The electron affinity, surface energy, mean nearest-neighbour distance and band gap of 7 films with (10-10) faces that contain phosphorus were calculated with PBEsol by means of the unnamed code. The values are reported in the table below.

```
crystal               crystal structure    film  electron affinity (eV)  surface energy (J/m²)  mean nearest-neighbour distance (Å)  band gap (eV)
In6PN5(10-10)                      P31m  10.9 Å                    4.62                   1.30                                2.148           0.42
AlP(10-10)                     wurtzite  10.0 Å                    3.98                   0.87                                2.322           1.75
Ga2InP3(10-10)                   P6_3mc   3.4 Å                    3.47                   0.55                                2.324           1.86
Al3In3SbAs3P2(10-10)               P31m   6.2 Å                    4.47                   0.64                                2.442           0.83
In6SbAs2P3(10-10)                  P31m  19.2 Å                    4.29                   0.50                                2.574           0.51
In6SbAs3P2(10-10)                  P31m  19.3 Å                    4.34                   0.53                                2.586           0.54
BaNaP(10-10)                      P-62m  13.6 Å                    1.80                   0.62                                3.011           0.62
```

The highest surface energy in the table is found for In6PN5(10-10) (1.30 J/m²), and the lowest surface energy for In6SbAs2P3(10-10) (0.50 J/m²). The surface energy tends to be lower where the mean nearest-neighbour distance is larger. Comparison of BaNaP(10-10) with In6SbAs2P3(10-10) shows a departure from this pattern. The mean nearest-neighbour distance of BaNaP(10-10) is larger (3.011 Å compared with 2.574 Å), whereas its surface energy is higher (0.62 J/m² compared with 0.50 J/m²). When the 3 crystals that contain antimony are taken separately, their surface energies average 0.56 J/m². The other crystals average 0.83 J/m².